## On the formation energy and effective hole mass of crystals that contain scandium

This table holds calculated formation energy and effective hole mass for 6 crystals that contain scandium, obtained with vdW-DF-C09 in SIESTA 5.4.2.

| crystal | formation energy (eV/atom) | hole mass (mₑ) |
|---|---|---|
| La2ScAlO6 (R-3) | −3.76 | 0.985 |
| Y2ScAlO6 (R-3) | −3.73 | 0.940 |
| Sc2GeSb2Se7 (P-3m1) | −0.89 | 0.728 |
| Sc2Zn2S5 (P-3m1) | −1.62 | 0.982 |
| ScGe2SbS5 (P3m1) | −0.93 | 0.559 |
| LiScO2 (P6_3/mmc) | −3.10 | 1.127 |

For effective hole mass, the extremes were LiScO2 at 1.127 mₑ and ScGe2SbS5 at 0.559 mₑ. A larger effective hole mass tended to go with a lower formation energy. A counterexample was Sc2GeSb2Se7 compared with ScGe2SbS5. Its effective hole mass of 0.728 mₑ exceeded the 0.559 mₑ of ScGe2SbS5, but its formation energy of −0.89 eV/atom was higher than the −0.93 eV/atom of ScGe2SbS5. The mean effective hole mass was 1.017 mₑ for the 3 crystals that contain oxygen, against 0.756 mₑ for the rest. La2ScAlO6 and Sc2Zn2S5 had nearly the same effective hole mass, 0.985 mₑ and 0.982 mₑ, but clearly different formation energy: −3.76 eV/atom against −1.62 eV/atom.

Calculations of this kind do not tell whether every crystal here can be made. Some of them exist only on paper.